Here you will find calculated values of the volume per atom and density for 9 crystals of space group R-3. The calculations were done with PBE in VASP. The mean atomic mass depends only on the formula and is listed for reference, not as a calculated result.

| crystal | mean atomic mass (u) | volume per atom (Å³) | density (g/cm³) |
|---|---|---|---|
| Cu | 63.55 | 13.09 | 8.1 |
| B3Br | 28.08 | 16.20 | 2.9 |
| Zr7B | 81.17 | 21.71 | 6.2 |
| GaAsSe3 | 76.31 | 23.84 | 5.3 |
| Sn | 118.71 | 28.25 | 7.0 |
| CdPdTe6 | 123.05 | 30.06 | 6.8 |
| BeTe6 | 110.66 | 31.97 | 5.7 |
| BiCl6 | 60.24 | 34.65 | 2.9 |
| Na | 22.99 | 39.60 | 1.0 |

Cu has the highest density in this set, 8.1 g/cm³, while Na has the lowest, 1.0 g/cm³. The density and the mean atomic mass tend to go together in this table: a higher density usually comes with a higher mean atomic mass. Compare Cu with BeTe6. Although Cu has the higher density (8.1 g/cm³, against 5.7 g/cm³ for BeTe6), its mean atomic mass of 63.55 u is lower than the 110.66 u of BeTe6. The lower density of BeTe6 comes from the space its atoms take up. The volume per atom is 31.97 Å³, against 13.09 Å³ for Cu, which more than offsets the heavier atoms.